# Films that contain silver, density of states near the Fermi level, surface energy and work function

Here are 16 films that contain silver. Their density of states near the Fermi level, surface energy and work function were calculated with PBE in Quantum ESPRESSO 7.5.

\begin{tabular}{lrrrrr}
\hline
crystal & crystal structure & film & DOS within 0.2 eV of the Fermi level (states/eV per atom) & surface energy (J/m²) & work function (eV) \\
\hline
Hf4InAg(100) & C2/m & 17.5 Å & 1.107 & 2.64 & 3.88 \\
Hf2Ag(100) & I4/mmm & 4.8 Å & 1.244 & 1.82 & 3.69 \\
Al3Co2Ag2(010) & Cm & 7.1 Å & 1.050 & 1.59 & 4.21 \\
AlNiAg(110) & I4mm & 8.5 Å & 0.455 & 1.19 & 4.67 \\
AgAu2Pd(11-20) & P-6m2 & 8.7 Å & 0.526 & 1.06 & 4.75 \\
NiAg(11-20) & WC type & 6.8 Å & 1.190 & 1.03 & 4.32 \\
CoAg(11-20) & WC type & 5.4 Å & 1.323 & 1.03 & 4.29 \\
CoAgSi2(010) & Pmn2\_1 & 19.5 Å & 0.576 & 1.00 & 5.06 \\
LaCuAg(11-20) & P-6m2 & 6.9 Å & 1.008 & 0.99 & 3.44 \\
Al3Ag(010) & C2/m & 4.4 Å & 0.352 & 0.89 & 4.25 \\
Ag2Au(10-11) & CdI2 type & 4.8 Å & 0.313 & 0.71 & 4.88 \\
Ca2AgSi(010) & Amm2 & 7.8 Å & 0.594 & 0.70 & 2.96 \\
CuAg2Sn(100) & Pmmn & 9.4 Å & 0.297 & 0.62 & 4.47 \\
Ag3Sn(001) & Pmmn & 5.3 Å & 0.393 & 0.56 & 4.33 \\
In2Ag(10-11) & P-3m1 & 8.1 Å & 0.337 & 0.48 & 3.94 \\
In4CuAg(100) & I422 & 6.9 Å & 0.443 & 0.47 & 4.01 \\
\hline
\end{tabular}

- Crystals with a higher surface energy mostly have a higher density of states near the Fermi level too.
- One exception is AlNiAg(110). Its surface energy is higher than that of LaCuAg(11-20) (1.19 J/m² vs 0.99 J/m²), but its density of states near the Fermi level is lower (0.455 states/eV per atom vs 1.008 states/eV per atom).
- Another exception is Ag2Au(10-11) against In4CuAg(100). The surface energy of Ag2Au(10-11) is higher, 0.71 J/m² against 0.47 J/m², but its density of states near the Fermi level of 0.313 states/eV per atom is lower than the 0.443 states/eV per atom of In4CuAg(100).
- CoAgSi2(010) and LaCuAg(11-20) have nearly the same surface energy (1.00 J/m², 0.99 J/m²) but clearly different density of states near the Fermi level: 0.576 states/eV per atom vs 1.008 states/eV per atom.